For 12 gallium-doped crystals, the substitution energy and change in volume per atom were calculated with PET-OMat-S, using UPET 0.3.1, and the results are collected in the following table.

\begin{tabular}{lrrrr}
\hline
crystal & crystal structure & defect & substitution energy (eV) & change in volume (\%) \\
\hline
Cu2Sb & P4/nmm & Ga-doped, cell of 24 atoms & 0.09 & -1.88 \\
Ge7Sn & R3m & Ga-doped, cell of 32 atoms & -0.19 & -1.73 \\
Cd3HgSe2S2 & Pm & Ga-doped, cell of 32 atoms & -0.69 & -1.00 \\
SrCd2AsP & P4mm & Ga-doped, cell of 30 atoms & 0.06 & -0.70 \\
ScTaGe2Te2 & P4mm & Ga-doped, cell of 24 atoms & 0.15 & -0.15 \\
CaSi2 & R-3m & Ga-doped, −1.2\% biaxial strain in the (0001) plane, cell of 48 atoms & 0.42 & -0.02 \\
ZnS & R3m & Ga-doped, cell of 32 atoms & 1.03 & 0.04 \\
CdSnSe2 & P4/mmm & Ga-doped, cell of 32 atoms & 0.14 & 0.10 \\
Zn3CdTe2Se2 & Pm & Ga-doped, cell of 32 atoms & 0.69 & 0.72 \\
ZnAg2I4 & Pmn2\_1 & Ga-doped, cell of 28 atoms & 1.03 & 1.16 \\
Ti2CuS4 & spinel & Ga-doped, cell of 28 atoms & 0.09 & 1.42 \\
Co3PdSi4 & R3 & Ga-doped, cell of 32 atoms & 3.39 & 3.05 \\
\hline
\end{tabular}

Ga-doped Co3PdSi4 shows the highest substitution energy in the table (3.39 eV), while the lowest belongs to Ga-doped Cd3HgSe2S2 (-0.69 eV). As the substitution energy increases, the change in volume per atom mostly increases too. Compare Ga-doped ZnS with Ga-doped Ti2CuS4. The substitution energy is higher for Ga-doped ZnS (1.03 eV, against 0.09 eV), while the change in volume per atom of Ga-doped ZnS is smaller (0.04 %, against 1.42 %). The energies listed are for neutral defects, where atoms are exchanged with the pure elements.